Calculated elastic constant C11, density and elastic constant C12: crystals that contain bismuth

Here 10 crystals that contain bismuth are listed with elastic constant C11, density and elastic constant C12. These values were calculated in MACE with MACE-MPA-0.

```
crystal             C11 (GPa)  density (g/cm³)  C12 (GPa)
RbBiSe2 (R-3m)             55             5.68       16.6
NaNdBiI (P4/mmm)           60             6.00       36.0
Al4Bi2SbAs (P-4m2)         78             5.05       28.8
PtBi2 (I4/mmm)             80            13.13       56.6
KZn4BiO3 (P-6m2)          103             5.33       54.9
GaBiN2 (R-3m)             128             9.51      169.0
SnPbBi2O6 (R-3)           128             8.17       81.3
Ba2FeBiO6 (Fm-3m)         187             7.13       80.1
TiAlBi2O6 (R3)            210             8.11      121.5
Al4Bi3AsO12 (R3m)         261             7.05       95.2
```

Of the crystals in the table, PtBi2 has the highest density, at 13.13 g/cm³. The lowest density belongs to Al4Bi2SbAs, at 5.05 g/cm³. The table shows a tendency. As the density grows, the elastic constant C12 mostly grows as well. Compare PtBi2 with TiAlBi2O6. The density of PtBi2 is higher: 13.13 g/cm³ against 8.11 g/cm³. The elastic constant C12 of PtBi2 is lower: 56.6 GPa against 121.5 GPa.